We calculated the distance to the site's neighbours, maximum gap near the Fermi level, change in volume per atom and substitution energy of 8 point defects in crystals that contain mercury with PBE in VASP 6.6.1. The table reports the results.

| crystal | crystal structure | defect | mean distance to neighbours (Å) | max. gap near the Fermi level (eV) | change in volume (%) | substitution energy (eV) |
|---|---|---|---|---|---|---|
| MgHgS2 | R3m | Cl-doped, cell of 28 atoms | 2.8683 | 0.55 | 2.9 | 0.163 |
| HgTe | P3_221 | Li-doped, cell of 24 atoms | 2.7786 | 0.45 | -3.6 | -0.755 |
| Zn2Cd2HgS5 | R3m | Se-doped, cell of 30 atoms | 2.5699 | 0.64 | 0.9 | 0.013 |
| MgHgSe2 | P-4m2 | S-doped, cell of 32 atoms | 2.5538 | 0.57 | -0.9 | -0.065 |
| Zn2Cd3HgS6 | Cm | In-doped, cell of 36 atoms | 2.5195 | 0.81 | 1.0 | 0.725 |
| HgSe | P3_221 | Zn-doped, cell of 24 atoms | 2.4496 | 0.93 | -3.5 | -0.589 |
| ZnHgS2 | P3m1 | Ga-doped, cell of 36 atoms | 2.4327 | 0.24 | 1.3 | 0.879 |
| BaHgGeSe4 | Ama2 | Si-doped, cell of 28 atoms | 2.3100 | 1.38 | -0.6 | -0.556 |

Where the change in volume per atom is larger, the substitution energy is usually higher too. The tendency does not hold for Cl-doped MgHgS2 and In-doped Zn2Cd3HgS6. Although the change in volume per atom is larger for Cl-doped MgHgS2, at 2.9 % compared with 1.0 %, its substitution energy of 0.163 eV is lower than the 0.725 eV of In-doped Zn2Cd3HgS6.

Only neutral defects are treated. The pure elements serve as the source and sink for the atoms exchanged.